This table holds calculated mean nearest-neighbour distance, effective electron mass and minimum direct gap of 10 crystals that contain zirconium. Method: PBEsol, program: VASP.

```
crystal     structure  mean nearest-neighbour distance (Å)  electron mass (mₑ)  minimum direct gap (eV)
CaZrO3         I4/mcm                                2.150                0.87                     3.71
ZrSi5N8           I-4                                1.759                1.02                     3.33
Sr2ZrTiO6        I4/m                                2.099                0.75                     2.70
Zr2HfSiO8          Cm                                1.917                0.94                     3.66
Ca2ZrSnO6         R3m                                2.091                0.42                     3.55
Sr3Zr2HfO9     P4/mmm                                2.227                0.49                     3.63
Zr3TiO8          C222                                2.008                0.79                     2.95
Ca2ZrHfO6        I4/m                                2.135                0.85                     3.91
Ca2ZrTiO6        Pmm2                                2.000                0.85                     2.98
Zr3Si3N8         P31c                                1.823                1.54                     2.20
```

Crystals with a larger effective electron mass mostly have a smaller mean nearest-neighbour distance. CaZrO3 does not fit this trend. Its effective electron mass is larger than that of Ca2ZrSnO6 (0.87 mₑ against 0.42 mₑ), yet its mean nearest-neighbour distance is larger (2.150 Å against 2.091 Å). Mean nearest-neighbour distance ranges from 1.759 Å for ZrSi5N8 to 2.227 Å for Sr3Zr2HfO9.